Elastic constant C13, volume per atom, maximum zone-centre phonon frequency without LO shift and longitudinal speed of sound of crystals that contain oxygen

For 8 crystals that contain oxygen, the following table gives the elastic constant C13, volume per atom, maximum zone-centre phonon frequency without LO shift and longitudinal speed of sound as calculated with MACE-MPA-0 in MACE.

| crystal | structure | C13 (GPa) | volume per atom (Å³) | max. phonon at Γ, no LO shift (cm⁻¹) | longitudinal speed of sound (km/s) |
|---|---|---|---|---|---|
| ScFeAu2O4 | P-3m1 | 96.5 | 13.62 | 617 | 4.67 |
| HfNiBi2O6 | R3 | 58.3 | 13.61 | 659 | 4.37 |
| NaTa2AgO6 | R3 | 87.2 | 12.38 | 909 | 5.39 |
| K2La2Si3O10 | I4/mmm | 71.0 | 11.95 | 991 | 6.66 |
| ScAlCu2O4 | P-3m1 | 87.5 | 11.75 | 727 | 6.59 |
| FeNiO2 | P4/mmm | 159.5 | 10.25 | 429 | 6.99 |
| Mg4Zn3O7 | R-3m | 87.2 | 9.87 | 572 | 7.39 |
| Co2Ni3O5 | R-3m | 119.4 | 9.85 | 497 | 7.22 |

The volume per atom and the longitudinal speed of sound mostly pull in opposite directions here: a larger volume per atom usually comes with a lower longitudinal speed of sound. Not every crystal fits, though. ScFeAu2O4 has a larger volume per atom than HfNiBi2O6 (13.62 Å³ against 13.61 Å³), yet a higher longitudinal speed of sound (4.67 km/s against 4.37 km/s).